**Films with (101) faces: work function and density of states near the Fermi level**

For 19 films with (101) faces, the table gives the work function and density of states near the Fermi level. These are calculated values, obtained with r2SCAN in VASP. The crystal structures used here had been relaxed beforehand with PBEsol.

```
crystal        crystal structure                     film  work function (eV)  DOS within 0.2 eV of the Fermi level (states/eV per atom)
BaRh2As2(101)             I4/mmm                    3.8 Å               4.370                                                        1.1
Zr2Ni(101)                I4/mcm                   10.0 Å               3.524                                                        1.0
Nb4CoSi(101)              P4/mcc                    7.7 Å               4.107                                                        1.0
TlNi2S2(101)              I4/mmm                   10.7 Å               4.931                                                        0.9
HfTi3Pd2(101)                  –  12 Å, Hf at the surface               3.273                                                        0.8
Ti3Pd2Bi(101)                  –  12 Å, Bi at the surface               4.399                                                        0.7
FeBi2(101)                I4/mcm                    4.4 Å               3.874                                                        0.6
FeSn2(101)                I4/mcm                    4.1 Å               4.314                                                        0.6
CuO(101)                P4_2/mmc                   12.6 Å               5.499                                                        0.6
MnAl(101)                 P4/mmm                   10.7 Å               4.707                                                        0.5
PdPb2(101)                I4/mcm                   11.1 Å               4.033                                                        0.4
BaMn2Sb2(101)             I4/mmm                    4.2 Å               4.072                                                        0.4
TlCu2S2(101)              I4/mmm                    7.1 Å               5.424                                                        0.4
La2BiO2(101)              I4/mmm                    3.9 Å               3.131                                                        0.4
W3Si4Ge2(101)                  –   9 Å, Ge at the surface               4.969                                                        0.4
Al3Cu2(101)               I4/mmm                   10.9 Å               4.296                                                        0.4
SrCu2As2(101)             I4/mmm                   11.6 Å               4.786                                                        0.3
W2Ge3As(101)                   –  12 Å, As at the surface               4.823                                                        0.3
YB2C2(101)                P4/mbm                    7.3 Å               3.396                                                        0.2
```

Of all the crystals in the table, CuO(101) has the largest work function, 5.499 eV, and La2BiO2(101) the smallest, 3.131 eV. We find no clear connection between the work function and the density of states near the Fermi level of these crystals. If we take the 4 crystals that contain copper, their work function averages 5.001 eV. For the rest of the table the average is 4.128 eV. BaRh2As2(101) and FeSn2(101) have nearly the same work function, 4.370 eV and 4.314 eV, but clearly different densities of states near the Fermi level: 1.1 states/eV per atom and 0.6 states/eV per atom.